Data on minimum direct gap and maximum zone-centre phonon frequency without LO shift for crystals that contain hafnium

Listed below are 6 crystals that contain hafnium with their minimum direct gap and maximum zone-centre phonon frequency without LO shift, all calculated with optB86b-vdW in VASP 6.6.1.

```
crystal                minimum direct gap (eV)  max. phonon at Γ, no LO shift (cm⁻¹)
HfSiO4 (F-43m)                            4.57                                1064.4
ZrHfO4 (P-4m2)                            4.35                                 653.5
HfO2 (rutile)                             3.91                                 794.9
HfSe2 (CdI2 type)                         1.40                                 215.9
HfNiSi (half-Heusler)                     1.10                                 304.7
ZrHfSe4 (P-4m2)                           0.34                                 232.4
```

HfSiO4 has the largest minimum direct gap in the table, at 4.57 eV, and ZrHfSe4 the smallest, at 0.34 eV. Crystals with a higher maximum zone-centre phonon frequency without LO shift mostly have a larger minimum direct gap as well, though not without exceptions. Consider HfO2 and ZrHfO4. Although the maximum zone-centre phonon frequency without LO shift of HfO2 is higher (794.9 cm⁻¹ against 653.5 cm⁻¹), its minimum direct gap is smaller: 3.91 eV against 4.35 eV. The 3 crystals that contain oxygen have a mean minimum direct gap of 4.28 eV, the others one of 0.95 eV.